# Crystals of two elements: elastic constant C13, density, formation energy and minimum optical phonon frequency

The table holds calculated elastic constant C13, density, formation energy and minimum optical phonon frequency. It covers 12 crystals of two elements. The calculations used PBE in the unnamed code.

```
crystal,structure,C13 (GPa),density (g/cm³),formation energy (eV/atom),min. optical phonon at Γ (cm⁻¹)
Ge11C,P3m1,23,5.12,0.2508,39.9
NbN,WC type,132,8.11,-1.1360,504.0
Al2Pt,I4/mmm,85,8.98,-0.7184,146.4
FePd,R-3m,107,9.66,0.0213,111.1
GeSn,wurtzite,18,5.30,0.0431,37.8
RuO2,rutile,189,6.93,-1.0239,183.1
SiGe11,P3m1,20,4.87,0.0230,39.3
AlP,wurtzite,41,2.30,-0.6338,105.1
MoN,WC type,218,8.97,-0.3023,473.7
CdS,wurtzite,37,4.61,-0.6605,43.4
Tl2Te5,I4/m,6,6.58,-0.0330,20.5
Hf3Ru2,P6_3/m,111,12.31,-0.2086,55.8
```

The elastic constant C13 ranges from 6 GPa for Tl2Te5 to 218 GPa for MoN. There is a positive tendency. Where the minimum optical phonon frequency is higher, the elastic constant C13 is mostly higher too. Compare Al2Pt and Hf3Ru2. The minimum optical phonon frequency of Al2Pt is higher: 146.4 cm⁻¹ against 55.8 cm⁻¹. But its elastic constant C13 is lower: 85 GPa against 111 GPa.